**Calculated outward shift of the neighbours and maximum shift of a host atom for phosphorus vacancies**

Values of outward shift of the neighbours and maximum shift of a host atom for 10 phosphorus vacancies. They were calculated in the unnamed code with r2SCAN.

| crystal | crystal structure | defect | mean outward shift of neighbours (Å) | max. shift of a host atom (Å) |
|---|---|---|---|---|
| Al3Ga2Sb3P2 | R3m | P vacancy (site 2 of 2), cell of 39 atoms | -0.547 | 2.298 |
| AlB2AsP2 | Cm | P vacancy (3-fold site), +3% biaxial strain in the (10-10) plane, cell of 23 atoms | 0.859 | 0.871 |
| In5Sb2AsP2 | R3m | P vacancy (site 2 of 2), cell of 29 atoms | -0.215 | 0.502 |
| Al7As5P2 | R3m | P vacancy (site 1 of 2), cell of 55 atoms | -0.145 | 0.477 |
| Al2In2PN3 | Cm | P vacancy, cell of 31 atoms | -0.139 | 0.459 |
| Al5Ga3AsP7 | R3m | P vacancy (site 3 of 7), cell of 47 atoms | -0.153 | 0.449 |
| Al5GaAs2P4 | P3m1 | P vacancy (site 4 of 4), cell of 35 atoms | -0.202 | 0.437 |
| WP2 | Cmc2_1 | P vacancy (4-fold site), cell of 35 atoms | -0.260 | 0.279 |
| Ca3As2P | P-62m | P vacancy, cell of 35 atoms | -0.212 | 0.212 |
| Ta2WMoP4 | Amm2 | P vacancy (next to 1 Mo, 4 Ta and 1 W), cell of 23 atoms | 0.011 | 0.069 |

There is no clear link between outward shift of the neighbours and maximum shift of a host atom here. The maximum shift of a host atom of the P vacancy in Al3Ga2Sb3P2 is 2.298 Å, the largest here. The maximum shift of a host atom of the P vacancy in Ta2WMoP4 is 0.069 Å, the smallest here. Crystals that contain gallium number 3. On average their maximum shift of a host atom is 1.061 Å. For the remaining crystals it is 0.410 Å.